Mean nearest-neighbour distance and band gap for a set of crystals of three elements

Below are calculated values of the mean nearest-neighbour distance and band gap for 19 crystals of three elements. The method is revPBE+D3, and the program is GPAW.

```
crystal   structure  mean nearest-neighbour distance (Å)  band gap (eV)
MgGeO3          R-3                               1.9182           3.80
Cs2TeCl6      Fm-3m                               2.8464           2.77
K2TeCl6       Fm-3m                               2.7833           2.52
GeSiC2       P6_3mc                               1.9155           2.32
Zn4SeS3        P3m1                               2.3346           1.84
Zn2SeS         P3m1                               2.3500           1.72
SiSnC2       P6_3mc                               1.9583           1.61
GaAlP2       Pmc2_1                               2.3725           1.52
ZnSnO2         P4mm                               2.0891           1.32
Al3BP4        P-43m                               2.1712           1.10
GaAlAs2      Pmc2_1                               2.4672           1.04
Ga2SeS       P6_3mc                               2.4235           1.01
Cd4SeS3        P3m1                               2.5384           1.00
AlB3P4        P-43m                               2.0583           0.96
AgBiS2         R-3m                               2.8034           0.58
AgAsS2         R-3m                               2.6304           0.26
Cd2TeS         P3m1                               2.5985           0.21
Cu2NF         P-4m2                               1.9610           0.00
Hg2TeS         P3m1                               2.6186           0.00
```

The mean nearest-neighbour distance ranges from 1.9155 Å for GeSiC2 to 2.8464 Å for Cs2TeCl6. Knowing the band gap of a crystal here says little about its mean nearest-neighbour distance.

As is usual for revPBE+D3, the calculated band gaps are likely smaller than measured ones.